### Computed maximum atomic spin moment, work function and density of states near the Fermi level for films that contain tellurium

The following table presents calculated values of the maximum atomic spin moment, work function and density of states near the Fermi level for 11 films that contain tellurium. The calculations were performed in VASP with PBE. The crystal structures used in these calculations had previously been relaxed with PBEsol.

```
crystal          crystal structure                     film  max. spin moment of an atom (μB)  work function (eV)  DOS within 0.2 eV of the Fermi level (states/eV per atom)
MnTe2(001)                    Pa-3                   12.6 Å                              3.20                 4.4                                                       0.79
Mn3P2Te(100)                     –   8 Å, Te at the surface                              2.75                 4.4                                                       0.71
CrTe(10-10)              NiAs type                   10.5 Å                              3.67                 4.5                                                       0.57
Mn3CrTe4(10-10)              P-3m1                   10.7 Å                              3.79                 4.5                                                       0.68
Fe3TeSe2(10-10)                  –  10 Å, Te at the surface                              2.01                 4.6                                                       1.11
MnNiTe2(10-10)               P-3m1                   13.9 Å                              3.62                 4.6                                                       0.53
FeTe2(010)                       –   9 Å, Te at the surface                              1.48                 4.7                                                       0.94
Fe3Te4Se2(010)                   –   9 Å, Se at the surface                              1.28                 4.9                                                       0.75
ZnCoTe2(11-20)                 R3m                    6.2 Å                              1.59                 4.9                                                       0.82
CdCoTe2(11-20)                 R3m                    6.4 Å                              1.90                 4.9                                                       0.97
Fe3Te4S2(010)                    –    9 Å, S at the surface                              0.29                 4.9                                                       0.67
```

Among these crystals, the maximum atomic spin moment is largest for Mn3CrTe4(10-10) (3.79 μB) and smallest for Fe3Te4S2(010) (0.29 μB). Crystals with a larger maximum atomic spin moment tend to have a smaller work function, although the relation is not strict. The tendency does not hold for CrTe(10-10) and MnTe2(001). The maximum atomic spin moment is 3.67 μB for CrTe(10-10) and 3.20 μB for MnTe2(001), but the work function of CrTe(10-10), 4.5 eV, is larger than the 4.4 eV of MnTe2(001). Separating the 4 crystals that contain iron from the remainder gives mean values of the maximum atomic spin moment of 1.26 μB and 2.93 μB, respectively.